The table below lists the minimum direct gap, mean nearest-neighbour distance and electron affinity of 12 films that contain bismuth, all calculated with PBEsol in the unnamed plane-wave code.

| crystal | crystal structure | film | minimum direct gap (eV) | mean nearest-neighbour distance (Å) | electron affinity (eV) |
|---|---|---|---|---|---|
| KBiS2(11-20) | R-3m | 8.2 Å | 2.05 | 2.710 | 2.5 |
| In2Ag3BiO6(010) | C2/m | 15.3 Å | 1.63 | 2.086 | 3.6 |
| SrAgBiSe3(010) | P2_1/m | 4.2 Å | 1.55 | 2.670 | 3.6 |
| Bi2Se3(010) | Pnma | 6.2 Å | 1.19 | 2.680 | 3.9 |
| AlGa4Bi5(100) | Imm2 | 4.5 Å | 1.00 | 2.708 | 3.8 |
| SrBi2O6(11-20) | P-31m | 5.6 Å | 0.96 | 2.079 | 6.2 |
| In3BiS6(010) | P2_1/m | 5.8 Å | 0.69 | 2.450 | 4.9 |
| LaBiO4(001) | – | 10 Å, O at the surface | 0.68 | 2.135 | 5.2 |
| CuBiS2(100) | Pnma | 12.3 Å | 0.58 | 2.360 | 4.2 |
| Ga4CdBi4S(010) | R3m | 8.9 Å | 0.55 | 2.619 | 3.9 |
| K2ZnCdBi2(11-20) | P-6m2 | 7.2 Å | 0.23 | 2.952 | 3.5 |
| Cd2Ag3BiO6(010) | C2/m | 5.1 Å | 0.18 | 2.075 | 5.0 |

In this set, no crystal exceeds K2ZnCdBi2(11-20) in mean nearest-neighbour distance (2.952 Å), and none falls below Cd2Ag3BiO6(010) (2.075 Å). On the whole, the electron affinity is smaller in crystals whose mean nearest-neighbour distance is larger, although not in every case. A counterexample is provided by Bi2Se3(010) and In2Ag3BiO6(010). With a mean nearest-neighbour distance of 2.680 Å, Bi2Se3(010) lies above In2Ag3BiO6(010) at 2.086 Å, but its electron affinity, at 3.9 eV, is larger than the 3.6 eV found for In2Ag3BiO6(010). Although In2Ag3BiO6(010) and SrBi2O6(11-20) share nearly the same mean nearest-neighbour distance (2.086 Å versus 2.079 Å), they differ clearly in electron affinity, at 3.6 eV and 6.2 eV.